Sheets that contain tin and their calculated band gap and mean nearest-neighbour distance

For 20 sheets that contain tin, the band gap and mean nearest-neighbour distance were calculated with PBE using CP2K, and the results are collected in the table below.

| crystal | band gap (eV) | mean nearest-neighbour distance (Å) |
|---|---|---|
| CaSnO2 | 1.92 | 2.196 |
| ZnSnI4 | 1.59 | 2.963 |
| HfSnN2Cl2 | 1.31 | 2.330 |
| GeSnSe2 | 1.06 | 2.638 |
| Sn3Se2S4 | 1.02 | 2.649 |
| HfPtSnSe6 | 0.84 | 2.619 |
| GeSnSb4Te8 | 0.53 | 3.043 |
| TaSnTe4 | 0.00 | 2.843 |
| MoSnSe4 | 0.00 | 2.591 |
| Ge2SnTeSe3S2 | 0.00 | 2.566 |
| GeSnPbTe4 | 0.00 | 2.990 |
| TaSnSe4 | 0.00 | 2.633 |
| Hf2Sn2Te3Se4S | 0.00 | 2.721 |
| W2MoSnSe2S6 | 0.00 | 2.460 |
| HfSnSe2S2 | 0.00 | 2.588 |
| TaSnS4 | 0.00 | 2.495 |
| CuSnO2 | 0.00 | 2.041 |
| Hf3SnSe2S6 | 0.00 | 2.580 |
| GeSnPbS4 | 0.00 | 2.644 |
| ZrSnTe4 | 0.00 | 2.936 |

For the crystals considered here, the band gap and the mean nearest-neighbour distance vary largely independently of each other. Of the crystals in the table, GeSnSb4Te8 has the largest mean nearest-neighbour distance (3.043 Å) and CuSnO2 the smallest (2.041 Å).